Below, the maximum shift of a host atom and maximum gap near the Fermi level are listed for 7 sulfur interstitials in crystals that contain sulfur. These values were obtained from calculations with PBE+D3(BJ) in GPAW.

```
crystal   crystal structure                                                                    defect  max. shift of a host atom (Å)  max. gap near the Fermi level (eV)
W2Se3S               Pmn2_1                                          S interstitial, cell of 25 atoms                           1.61                                0.69
Ga8Se5S3                 Cm                                          S interstitial, cell of 33 atoms                           0.81                                0.89
GaInS2                P-6m2                                          S interstitial, cell of 33 atoms                           0.80                                0.84
HfS2              CdI2 type  S interstitial, −1% biaxial strain in the (0001) plane, cell of 28 atoms                           1.05                                0.84
HfSeS                  P3m1                                          S interstitial, cell of 28 atoms                           1.05                                0.62
ZrHfS4                P-3m1                                          S interstitial, cell of 37 atoms                           1.04                                0.35
W2SeS3                 P3m1                                          S interstitial, cell of 25 atoms                           0.99                                0.29
```

Within this table, the maximum shift of a host atom gives no clear indication of the maximum gap near the Fermi level. The maximum gap near the Fermi level is largest for the S interstitial in Ga8Se5S3 (0.89 eV) and smallest for the S interstitial in W2SeS3 (0.29 eV). Similar values of maximum shift of a host atom, 1.05 Å for the S interstitial in HfS2 and 1.04 Å for the S interstitial in ZrHfS4, go here with clearly different maximum gaps near the Fermi level: 0.84 eV and 0.35 eV.